Calculated band gaps of crystals that contain magnesium

To get a feel for how such data can be read, we start from a table of 10 crystals that contain magnesium. Their band gaps were calculated with HSE06 in VASP. It is important to know that the atomic positions and cell shapes came from an earlier relaxation with PBE+D3(BJ). One column needs no calculation at all: the mean atomic mass comes straight from the formula of each crystal.

| crystal | structure | band gap (eV) | mean atomic mass (u) |
|---|---|---|---|
| MgB2Cl8 | P-3m1 | 4.90 | 30.0 |
| MgSbSe3 | R-3 | 1.65 | 76.6 |
| MgI2 | CdI2 type | 4.46 | 92.7 |
| MgCdCl4 | C2/m | 5.37 | 46.4 |
| MgZnH4O4 | C2/m | 4.94 | 15.8 |
| MgBr2 | CdI2 type | 5.58 | 61.4 |
| MgCdH4O4 | C2/m | 4.15 | 20.5 |
| MgZnAsI | P3m1 | 1.36 | 72.9 |
| MgAl2SnO6 | P-3m1 | 1.27 | 29.3 |
| MgSn3O4 | Pmm2 | 0.91 | 55.6 |

If we sort the table by band gap, MgBr2 comes out on top with 5.58 eV, and MgSn3O4 sits at the bottom with 0.91 eV. It is worth checking whether the band gap and the mean atomic mass are related, but in this table there is no clear connection between them.